Calculated bulk modulus, formation energy and shear modulus for 8 crystals of space group I4mm. Method MACE-MPA-0, program MACE.

| crystal | bulk modulus (GPa) | formation energy (eV/atom) | shear modulus (GPa) |
|---|---|---|---|
| InNiCu | 117.27 | −0.0097 | 28.2 |
| LuVHg | 54.39 | 0.1315 | 28.9 |
| LiGdAl3 | 62.94 | −0.2722 | 36.5 |
| VCoRuSi6 | 148.59 | −0.2740 | 63.8 |
| CeCo2SiGe | 119.65 | −0.6689 | 65.7 |
| Al6Ni2PtRh2Ir | 196.07 | −0.8883 | 72.9 |
| Ta3MoSi4Ge4 | 159.56 | −0.2742 | 111.4 |
| TaMo3Si4Ge4 | 184.82 | −0.2973 | 137.4 |

Range of bulk modulus: from 54.39 GPa for LuVHg to 196.07 GPa for Al6Ni2PtRh2Ir. Crystals with a higher bulk modulus mostly have a lower formation energy. Ta3MoSi4Ge4 and CeCo2SiGe go against the trend. Bulk modulus: 159.56 GPa and 119.65 GPa. Formation energy: −0.2742 eV/atom and −0.6689 eV/atom, so the formation energy of Ta3MoSi4Ge4 is higher. 4 crystals contain silicon. Their mean bulk modulus is 153.16 GPa, against 107.67 GPa for the rest.